Calculated values of mean nearest-neighbour distance, minimum direct gap and ionisation energy are given below for 18 films with (11-20) faces. All calculations used PBEsol and were run in VASP 6.6.1.

\begin{tabular}{lrrrrr}
\hline
crystal & crystal structure & film & mean nearest-neighbour distance (Å) & minimum direct gap (eV) & ionisation energy (eV) \\
\hline
MgScGaO4(11-20) & R3m & 8.2 Å & 1.9327 & 3.05 & 5.70 \\
HfTa2O6(11-20) & P-3m1 & 5.4 Å & 2.0118 & 0.18 & 3.25 \\
NbSi3C4(11-20) & P3m1 & 6.3 Å & 1.8452 & 0.33 & 4.52 \\
Cd2HgSeS2(11-20) & P3m1 & 4.2 Å & 2.4773 & 1.70 & 5.72 \\
K4HgP2(11-20) & R-3m & 14.0 Å & 2.8430 & 0.56 & 2.80 \\
Zn5Te4Se(11-20) & R3m & 6.4 Å & 2.5313 & 1.80 & 5.29 \\
BaZrS3(11-20) & P3m1 & 6.7 Å & 2.5261 & 1.93 & 5.40 \\
CdO(11-20) & wurtzite & 5.5 Å & 2.1293 & 0.91 & 5.85 \\
CdGeAsP(11-20) & R3m & 4.1 Å & 2.3324 & 1.17 & 5.51 \\
LiInTe2(11-20) & P3m1 & 9.0 Å & 2.7020 & 1.09 & 5.54 \\
Al2O3(11-20) & R3m & 9.1 Å & 1.8015 & 3.44 & 6.74 \\
Zn4CdSe5(11-20) & R3m & 4.0 Å & 2.3886 & 2.26 & 5.80 \\
SrZn2SbAs(11-20) & P3m1 & 8.7 Å & 2.6342 & 0.71 & 3.85 \\
Mg3HgTe2S2(11-20) & P3m1 & 8.6 Å & 2.5072 & 1.84 & 5.51 \\
Zn5SeS4(11-20) & R3m & 5.7 Å & 2.2784 & 2.51 & 6.02 \\
Al2In3P5(11-20) & R3m & 8.1 Å & 2.4276 & 1.58 & 5.45 \\
MgHg2Te2S(11-20) & P3m1 & 4.5 Å & 2.5751 & 1.70 & 5.48 \\
Mg5Si5As8P2(11-20) & – & 10 Å, P at the surface & 2.3386 & 0.45 & 4.77 \\
\hline
\end{tabular}

- At the top of the range for minimum direct gap is Al2O3(11-20), with 3.44 eV. At the bottom is HfTa2O6(11-20), with 0.18 eV.
- On the whole, crystals with a larger minimum direct gap also have a higher ionisation energy.
- Compare BaZrS3(11-20) with CdO(11-20): minimum direct gap 1.93 eV against 0.91 eV, ionisation energy 5.40 eV against 5.85 eV. Here the larger minimum direct gap comes with a lower ionisation energy, contrary to the tendency.
- Another exception concerns Zn5Te4Se(11-20) and LiInTe2(11-20). Although Zn5Te4Se(11-20) has the larger minimum direct gap of the two, 1.80 eV as opposed to 1.09 eV, its ionisation energy of 5.29 eV is lower than the 5.54 eV found for LiInTe2(11-20).
- Splitting the table, the 3 crystals that contain arsenic give a mean minimum direct gap of 0.78 eV and the others 1.66 eV.